## Maximum gap near the Fermi level, change in volume per atom and maximum atomic spin moment of point defects in crystals that contain titanium

For 11 point defects in crystals that contain titanium, the maximum gap near the Fermi level, change in volume per atom and maximum atomic spin moment were calculated with PBEsol in Quantum ESPRESSO 7.5. The results are listed in the table below.

<table>
<tr><th>crystal</th><th>crystal structure</th><th>defect</th><th>max. gap near the Fermi level (eV)</th><th>change in volume (%)</th><th>max. spin moment of an atom (μB)</th></tr>
<tr><td>TiSnS4</td><td>I-4</td><td>Ga-doped, cell of 30 atoms</td><td>0.98</td><td>-1.613</td><td>0.09</td></tr>
<tr><td>TiP2O7</td><td>Pa-3</td><td>Si-doped, cell of 40 atoms</td><td>2.90</td><td>0.947</td><td>0.13</td></tr>
<tr><td>Cs2TiCl6</td><td>Fm-3m</td><td>O-doped, cell of 36 atoms</td><td>2.12</td><td>-1.022</td><td>0.22</td></tr>
<tr><td>TiZnO3</td><td>R3c</td><td>25% Al</td><td>2.89</td><td>-1.546</td><td>0.29</td></tr>
<tr><td>SrTi2PbO6</td><td>Pmm2</td><td>8.33% N</td><td>1.20</td><td>0.088</td><td>0.40</td></tr>
<tr><td>SrTiO3</td><td>P4/mmm</td><td>8.33% N, +1% biaxial strain in the (001) plane</td><td>1.26</td><td>0.830</td><td>0.41</td></tr>
<tr><td>TiInF4</td><td>P-43m</td><td>Hg-doped, cell of 24 atoms</td><td>2.96</td><td>8.107</td><td>0.47</td></tr>
<tr><td>BaSrTi2O6</td><td>I4mm</td><td>N-doped, cell of 40 atoms</td><td>1.20</td><td>0.220</td><td>0.50</td></tr>
<tr><td>ZrHfTi2O8</td><td>Pm</td><td>N-doped, cell of 24 atoms</td><td>1.92</td><td>1.073</td><td>0.55</td></tr>
<tr><td>BaTi2PbO6</td><td>Pmm2</td><td>8.33% N</td><td>0.96</td><td>2.768</td><td>0.55</td></tr>
<tr><td>BaTiO3</td><td>R3m</td><td>16.7% N</td><td>0.77</td><td>1.073</td><td>0.61</td></tr>
</table>

Hg-doped TiInF4 has the largest change in volume per atom in the table (8.107 %). The smallest change in volume per atom is found for Ga-doped TiSnS4 (-1.613 %). As a rule, a larger maximum atomic spin moment goes with a larger change in volume per atom, though not in every case. The tendency does not hold for SrTi2PbO6 with 8.33% N and Si-doped TiP2O7. The maximum atomic spin moment of SrTi2PbO6 with 8.33% N, 0.40 μB, is larger than that of Si-doped TiP2O7, 0.13 μB, but its change in volume per atom, 0.088 %, is smaller than the 0.947 % of Si-doped TiP2O7.